**Computed effective hole mass, minimum direct gap and effective electron mass for a set of crystals that contain lead**

Below we give the effective hole mass, minimum direct gap and effective electron mass for 9 crystals that contain lead, as calculated with PBEsol in VASP. We derive the mean atomic mass from each formula, independently of the calculations.

| crystal | structure | hole mass (mₑ) | minimum direct gap (eV) | electron mass (mₑ) | mean atomic mass (u) |
|---|---|---|---|---|---|
| MgZr2PbO6 | R3m | 1.8 | 2.7 | 0.6 | 51 |
| NbAlPb2O6 | Fm-3m | 0.4 | 2.6 | 0.6 | 63 |
| ScNbPb2O6 | Fm-3m | 0.4 | 2.5 | 0.3 | 65 |
| ZnPbSb4O12 | P-31m | 1.4 | 2.2 | 0.3 | 53 |
| PbTe2O6 | P2_1/c | 2.0 | 1.9 | 2.8 | 62 |
| MgPb3Se2S2 | Cm | 0.2 | 1.0 | 0.2 | 108 |
| HfPbBi2O6 | Pmm2 | 1.1 | 1.0 | 0.6 | 90 |
| SrHf2PbS6 | Amm2 | 0.4 | 0.9 | 0.4 | 84 |
| Pb3TeSe2 | P-6m2 | 0.2 | 0.7 | 0.2 | 151 |

The largest minimum direct gap belongs to MgZr2PbO6 (2.7 eV) and the smallest minimum direct gap to Pb3TeSe2 (0.7 eV). A higher mean atomic mass mostly goes with a smaller minimum direct gap in this set.

The trend does not hold for NbAlPb2O6 and ZnPbSb4O12. Although the mean atomic mass of NbAlPb2O6 is higher (63 u against 53 u), its minimum direct gap is larger (2.6 eV against 2.2 eV). We split the table into the 6 crystals that contain oxygen and the others. Their mean minimum direct gap is 2.1 eV and 0.9 eV, respectively.